### Calculated maximum zone-centre phonon frequency without LO shift, transverse speed of sound, longitudinal speed of sound and elastic constant C44 of crystals that contain zirconium

The table lists the maximum zone-centre phonon frequency without LO shift, transverse speed of sound, longitudinal speed of sound and elastic constant C44 of 13 crystals that contain zirconium, as calculated with PBEsol in VASP 6.6.1.

```
crystal,structure,"max. phonon at Γ, no LO shift (cm⁻¹)",transverse speed of sound (km/s),longitudinal speed of sound (km/s),C44 (GPa)
ZrSiO4,F-43m,1049,3.062,7.887,27.0
ZrCdO3,R3c,743,3.214,6.389,69.7
ZrNb3C2N2,P3m1,717,4.399,8.005,112.8
ZrVN2,R-3m,577,4.862,8.540,208.9
ZrGeO4,R-3m,563,3.185,6.967,183.9
ZrPbN2,R-3m,545,3.237,5.578,77.8
SrZrO2,R3m,536,2.745,5.124,30.8
Zr3Al3NiCu2,P-62m,354,3.470,6.160,109.5
ZrCr2,cubic Laves,349,2.718,6.005,56.2
Zr3Hg,Pm-3n,252,2.643,4.668,52.9
Zr4CoIr3Sb4,P-43m,245,2.740,5.072,76.5
ZrZn3,Cu3Au type,224,2.648,4.911,78.6
ZrNi2Sn,Heusler,194,2.426,5.118,76.2
```

The maximum zone-centre phonon frequency without LO shift ranges from 194 cm⁻¹ for ZrNi2Sn to 1049 cm⁻¹ for ZrSiO4. Where the longitudinal speed of sound is higher, the maximum zone-centre phonon frequency without LO shift is, as a rule, higher too. An exception is formed by ZrNi2Sn and Zr3Hg: the longitudinal speed of sound of ZrNi2Sn (5.118 km/s) is higher than that of Zr3Hg (4.668 km/s), yet its maximum zone-centre phonon frequency without LO shift (194 cm⁻¹) is lower than that of Zr3Hg (252 cm⁻¹). Averaged over the 4 crystals that contain oxygen, the maximum zone-centre phonon frequency without LO shift is 723 cm⁻¹. For the other crystals the average is 384 cm⁻¹.